Silicon-doped crystals: calculated substitution energy and maximum gap near the Fermi level

The substitution energy and maximum gap near the Fermi level of 7 silicon-doped crystals were obtained from r2SCAN calculations performed with VASP and are collected in the table.

| crystal | crystal structure | defect | substitution energy (eV) | max. gap near the Fermi level (eV) |
|---|---|---|---|---|
| GaAlAs2 | Cm | Si-doped, cell of 36 atoms | 1.875 | 1.627 |
| AlPO4 | C222_1 | Si-doped, cell of 24 atoms | 5.251 | 6.176 |
| SnS2 | Fd-3m | Si-doped, cell of 24 atoms | -0.023 | 1.329 |
| AlGa3P4 | P-43m | Si-doped, cell of 32 atoms | 1.720 | 1.842 |
| LiIO3 | P6_3 | Si-doped, cell of 30 atoms | -3.831 | 3.859 |
| CdTe | wurtzite | Si-doped, cell of 36 atoms | 3.740 | 1.007 |
| GaInN2 | Cm | Si-doped, cell of 36 atoms | -0.444 | 0.774 |

No clear relation between the maximum gap near the Fermi level and the substitution energy is apparent in this table. When the crystals are divided according to whether they contain aluminium, mean substitution energies of 2.949 eV (for the 3 that do) and -0.139 eV (for the others) are found. The substitution energy ranges from -3.831 eV for Si-doped LiIO3 to 5.251 eV for Si-doped AlPO4.

Only neutral defects are treated here, and the pure elements serve as the reservoir for exchanged atoms in the energies.